Calculated volume per atom and density of crystals of space group Imm2

Below you will find 13 crystals of space group Imm2, each with its volume per atom and density. These numbers were calculated, not measured: the method is PBE, and the program is VASP 6.6.1.

| crystal | volume per atom (Å³) | density (g/cm³) |
|---|---|---|
| TiTa2VO8 | 11.40 | 7.14 |
| AlGa3InP5 | 21.89 | 3.84 |
| Zn2CdHg2Te5 | 33.60 | 6.34 |
| Al4W4BiSb3 | 17.77 | 11.04 |
| Al3B4PN6 | 8.60 | 3.30 |
| Al2Ga2InAs5 | 24.74 | 4.58 |
| CoNi2Ru2Si10 | 13.94 | 5.23 |
| HfMoP2 | 16.15 | 8.65 |
| LaYAl2O6 | 10.81 | 5.80 |
| LiRh3 | 13.56 | 9.67 |
| Be4CdSe4S | 18.81 | 4.38 |
| Ti4Al7Co | 15.37 | 3.95 |
| InAsTeS2 | 31.48 | 4.02 |

- Knowing the density of a crystal here does not tell you much about its volume per atom.
- The density of a crystal follows from two numbers: the mean atomic mass and the volume per atom. Dividing the first (in u) by the second (in Å³) and multiplying by 1.6605 gives g/cm³.
- The largest volume per atom belongs to Zn2CdHg2Te5 (33.60 Å³), and the smallest to Al3B4PN6 (8.60 Å³).

Volumes from PBE tend to be a little larger than measured ones, which makes the densities a little too low. One caution: these calculations can't show whether every crystal here can be made. Some are only known on paper.